The following data cover 19 aluminium-doped crystals. For each crystal they give the substitution energy, change in volume per atom and distance to the site's neighbours, calculated with PET-OMAD-S in UPET.

| crystal | crystal structure | defect | substitution energy (eV) | change in volume (%) | mean distance to neighbours (Å) |
|---|---|---|---|---|---|
| Si3Ge2Sn | P3m1 | Al-doped, cell of 24 atoms | 0.07 | 0.9 | 2.497 |
| BaCuSi2P3 | P2_1/m | Al-doped, cell of 28 atoms | -0.02 | 0.3 | 2.378 |
| MgHg4Te5 | I-4m2 | Al-doped, cell of 30 atoms | -0.52 | -0.7 | 2.648 |
| MoSiC2 | P3m1 | Al-doped, cell of 32 atoms | 0.75 | 1.1 | 2.004 |
| MgIn7 | Fm-3m | Al-doped, cell of 32 atoms | 0.71 | -0.2 | 3.248 |
| Li2ZnCdP2 | R3m | Al-doped, +2% biaxial strain in the (0001) plane, cell of 24 atoms | 0.03 | 0.1 | 2.468 |
| AuPd2Sn2 | P3m1 | Al-doped, cell of 30 atoms | -0.65 | -1.4 | 2.621 |
| Si4Ge | R-3m | Al-doped, cell of 30 atoms | 0.68 | 0.7 | 2.415 |
| Mg5CdTe6 | C2 | Al-doped, cell of 36 atoms | 1.11 | -0.5 | 2.855 |
| Ti3SiC2 | P6_3/mmc | Al-doped, cell of 48 atoms | 0.55 | 0.6 | 2.744 |
| CaRu4Sn6 | I-42m | Al-doped, cell of 33 atoms | 0.14 | -0.8 | 2.620 |
| TiSi2 | Cmcm | Al-doped, cell of 30 atoms | 0.33 | 0.5 | 2.750 |
| NiPdSiGe | Pm | Al-doped, cell of 32 atoms | -0.55 | -0.3 | 2.566 |
| TiTaSi2 | P-6m2 | Al-doped, cell of 36 atoms | 0.46 | 0.4 | 2.794 |
| ZrTiSi2 | Pmn2_1 | Al-doped, cell of 32 atoms | 0.97 | 0.8 | 2.681 |
| SiC | P6_3mc | Al-doped, cell of 32 atoms | 1.52 | 1.0 | 1.971 |
| SiGeO4 | Cmmm | Al-doped, cell of 24 atoms | 1.12 | 2.0 | 1.882 |
| Mo3Si5Ge | Fmm2 | Al-doped, cell of 27 atoms | 0.17 | 0.6 | 2.647 |
| MoSi3C4 | P3m1 | Al-doped, cell of 32 atoms | 1.16 | 1.2 | 1.977 |

Across the table, the change in volume per atom is largest for Al-doped SiGeO4 and smallest for Al-doped AuPd2Sn2. The two values are 2.0 % and -1.4 %. Crystals with a larger change in volume per atom tend to have a higher substitution energy. One exception concerns Al-doped Si3Ge2Sn and Al-doped Mg5CdTe6. Of the two, Al-doped Si3Ge2Sn has the larger change in volume per atom, at 0.9 % compared with -0.5 %. Its substitution energy of 0.07 eV is nevertheless lower than the 1.11 eV found for Al-doped Mg5CdTe6. Averaged over the 13 crystals that contain silicon, the change in volume per atom is 0.8 %. For the rest of the table the mean is -0.6 %. The defect energies assume exchange of atoms with the pure elements. The defects themselves are neutral.